**Calculated Fermi velocity and density of crystals that contain tin**

The following table gives calculated values for the Fermi velocity and density of 10 crystals that contain tin. The calculations were carried out in VASP 6.6.1 with r2SCAN. Only the mean atomic mass is not a calculated quantity here, as it follows from the formula.

| crystal | structure | mean Fermi velocity (×10⁵ m/s) | density (g/cm³) | mean atomic mass (u) |
|---|---|---|---|---|
| VRh2Sn | I4/mmm | 3.126 | 10.226 | 93.87 |
| GeSn2 | fluorite | 9.901 | 6.220 | 103.35 |
| Ag3Sn | Fm-3m | 12.106 | 9.656 | 110.58 |
| NaScSn | half-Heusler | 4.460 | 4.042 | 62.22 |
| Fe3Sn | Cu3Au type | 5.543 | 8.491 | 71.56 |
| MgSn | rock salt | 10.193 | 4.549 | 71.51 |
| Cu2AuSn | Heusler | 11.817 | 11.687 | 110.69 |
| SrAlSn | P-6m2 | 6.741 | 4.412 | 77.77 |
| Pd3Sn | Fm-3m | 8.773 | 11.263 | 109.49 |
| AuSn | P4/mmm | 12.275 | 12.004 | 157.84 |

The Fermi velocity ranges from 3.126 ×10⁵ m/s for VRh2Sn to 12.275 ×10⁵ m/s for AuSn. In most cases, a crystal whose mean atomic mass is higher also has a Fermi velocity that is higher. The trend does not hold for VRh2Sn and MgSn. Although the mean atomic mass of VRh2Sn is higher (93.87 u compared with 71.51 u), its Fermi velocity of 3.126 ×10⁵ m/s is lower than the 10.193 ×10⁵ m/s of MgSn. The crystals Fe3Sn and MgSn agree closely in mean atomic mass (71.56 u against 71.51 u) but differ markedly in Fermi velocity (5.543 ×10⁵ m/s against 10.193 ×10⁵ m/s).